Using VASP 6.6.1, LAK calculations were carried out for 14 crystals of two elements. The table holds their calculated maximum atomic spin moment, Fermi velocity and density of states near the Fermi level. The calculations used structures relaxed beforehand with PBE.

```
crystal,structure,max. spin moment of an atom (μB),mean Fermi velocity (×10⁵ m/s),DOS within 0.2 eV of the Fermi level (states/eV per atom)
DyBi,CsCl type,4.447,0.9,4.250
DyBi,rock salt,4.466,0.9,3.200
TbTe,WC type,5.898,0.5,2.930
TbTe,rock salt,5.638,2.1,1.771
FeRu,CsCl type,3.222,3.0,0.979
FeSi,rock salt,2.683,5.8,0.843
CoRh,R-3m,2.200,4.8,0.842
NiPt,P4/mmm,1.067,4.6,0.824
CoPt,CsCl type,2.286,4.7,0.729
CoPt,P4/mmm,2.253,4.6,0.727
FeNi,I4_1/amd,3.085,3.6,0.673
FeNi2,I4/mmm,3.037,4.7,0.628
CoAg,P-3m1,2.093,5.0,0.563
NiPt,R-3m,1.099,7.2,0.396
```

The largest maximum atomic spin moment in the table belonged to TbTe (WC type) (5.898 μB), the smallest to NiPt (P4/mmm) (1.067 μB). In general, the maximum atomic spin moment was smaller where the Fermi velocity was higher. Against this, FeSi had a higher Fermi velocity than NiPt (P4/mmm) (5.8 ×10⁵ m/s and 4.6 ×10⁵ m/s), while its maximum atomic spin moment was larger (2.683 μB and 1.067 μB). Averaged over the 4 crystals that contain platinum, the maximum atomic spin moment was 1.676 μB, against 3.677 μB for the rest.